Here we collect 10 crystals that contain bromine and list their formation energy, mean nearest-neighbour distance, density and band gap. All values were calculated with PBE, using VASP.

```
crystal    structure  formation energy (eV/atom)  mean nearest-neighbour distance (Å)  density (g/cm³)  band gap (eV)
CsCaBr3     P6_3/mmc                     −2.0624                                3.122              3.4            4.2
Sc2PBr2Cl       Pmmm                     −1.3964                                2.621              3.5            0.0
Sr2LiCBr      P4/mmm                     −0.3787                                2.627              3.6            0.0
Cs2BrF          R-3m                     −2.2180                                3.273              4.0            4.3
Li4AgBr5        R-3m                     −1.3621                                2.782              4.1            2.9
KAgIBr           R3m                     −0.9929                                3.095              4.3            2.1
CuBiBr4         R-3m                     −0.4254                                2.559              5.5            0.7
PbIBr         P4/nmm                     −0.8193                                3.316              6.0            1.5
Cu3IBr2        P-3m1                     −0.0933                                2.751              6.3            0.0
Hg2BiBr          R3m                     −0.1367                                2.925              7.1            0.0
```

A higher formation energy usually goes with a smaller band gap in this table. This is a tendency, and it has exceptions. The tendency does not hold everywhere. Take PbIBr and Sc2PBr2Cl: PbIBr has the higher formation energy, −0.8193 eV/atom against −1.3964 eV/atom, but its band gap of 1.5 eV is larger than the 0.0 eV of Sc2PBr2Cl. Keep in mind that PBE tends to give slightly larger volumes than measured, which makes the densities slightly too low.